# Defect formation energy, maximum gap near the Fermi level and outward shift of the neighbours of point defects in crystals that contain nitrogen

The following table brings together 14 point defects in crystals that contain nitrogen, with defect formation energy, maximum gap near the Fermi level and outward shift of the neighbours for each, as calculated with PBE in the program VASP.

```
crystal     crystal structure                                                                              defect  defect formation energy (eV)  max. gap near the Fermi level (eV)  mean outward shift of neighbours (Å)
Sc4AlN5                  R-3m                                           N vacancy (site 2 of 3), cell of 39 atoms                         3.510                                 0.2                                 0.061
ScAlN2                   R-3m                                          N vacancy (next to 6 Sc), cell of 31 atoms                         3.941                                 0.4                                 0.044
Sc3InN4                  Fmmm                                           N vacancy (site 1 of 3), cell of 31 atoms                         2.060                                 0.6                                 0.048
Al2Ga3InN6               P3m1                                           N vacancy (site 4 of 6), cell of 35 atoms                         3.768                                 0.9                                −0.033
GdInN2                   R-3m                                                        In vacancy, cell of 27 atoms                         4.022                                 1.1                                 0.188
ScAlGaN3                 P3m1                                                 Ga-on-Sc antisite, cell of 24 atoms                         3.672                                 1.1                                −0.029
Sc3AlInN5                 R3m                                   Al-on-Sc antisite (site 3 of 3), cell of 30 atoms                         2.065                                 1.2                                −0.087
AlBN2                      Cm  B vacancy (site 2 of 2), −0.5% biaxial strain in the (001) plane, cell of 31 atoms                         7.673                                 1.5                                 0.207
SiGeSnN4                   Pm                                   Ge-on-Si antisite (site 1 of 2), cell of 28 atoms                         2.300                                 1.5                                 0.084
ScGaN2                   R-3m                                                        Sc vacancy, cell of 27 atoms                         8.149                                 1.9                                 0.118
Mg2SiSnN4                 I-4                                                 Si-on-Sn antisite, cell of 40 atoms                        −2.799                                 2.1                                −0.277
Al5GaN6                    R3                                           N vacancy (site 4 of 4), cell of 47 atoms                         5.186                                 2.6                                −0.032
GaAlN2                   P3m1                                   Al-on-Ga antisite (site 1 of 3), cell of 48 atoms                        −1.905                                 2.7                                −0.051
Si5GeN8                    Pm                                          Si vacancy (site 4 of 5), cell of 27 atoms                        11.176                                 3.2                                 0.095
```

The largest maximum gap near the Fermi level in the table belongs to the Si vacancy in Si5GeN8, at 3.2 eV, while the N vacancy in Sc4AlN5 sits at the other end with 0.2 eV. Knowing the maximum gap near the Fermi level of a crystal here says little about its defect formation energy, as the two do not follow each other in any clear way. Among the 6 entries that contain scandium, the mean maximum gap near the Fermi level is 0.9 eV, while for the others it is 2.0 eV. Each defect is neutral, and its energy is given for atoms traded with the pure elements.